# Calculated mean nearest-neighbour distance, density, lattice parameter c and formation energy for a set of crystals of space group P-62m that contain zinc

For 6 crystals of space group P-62m that contain zinc, the mean nearest-neighbour distance, density, lattice parameter c and formation energy listed in the table are results of calculations carried out with GPAW 26.7.0 at the PBEsol level.

```
crystal	mean nearest-neighbour distance (Å)	density (g/cm³)	c (Å)	formation energy (eV/atom)
Mg5Zn	3.0146	2.525	4.9300	0.0040
YZnSi	2.6950	5.452	4.0384	-0.5854
ScZnGe	2.6121	5.952	3.8985	-0.5710
ZnNiAg	2.4635	9.240	3.8204	0.0991
ZrZnSi	2.5599	6.340	3.7215	-0.5921
HfZnGa	2.6389	10.466	3.2183	-0.3190
```

Of the crystals in the table, Mg5Zn has the largest lattice parameter c, at 4.9300 Å, while HfZnGa has the smallest, at 3.2183 Å. The data suggest that the density is generally lower in crystals whose lattice parameter c is larger. One departure from the trend concerns ZnNiAg and ZrZnSi. Although the lattice parameter c of ZnNiAg is larger, at 3.8204 Å compared with 3.7215 Å, its density is higher, 9.240 g/cm³ against 6.340 g/cm³.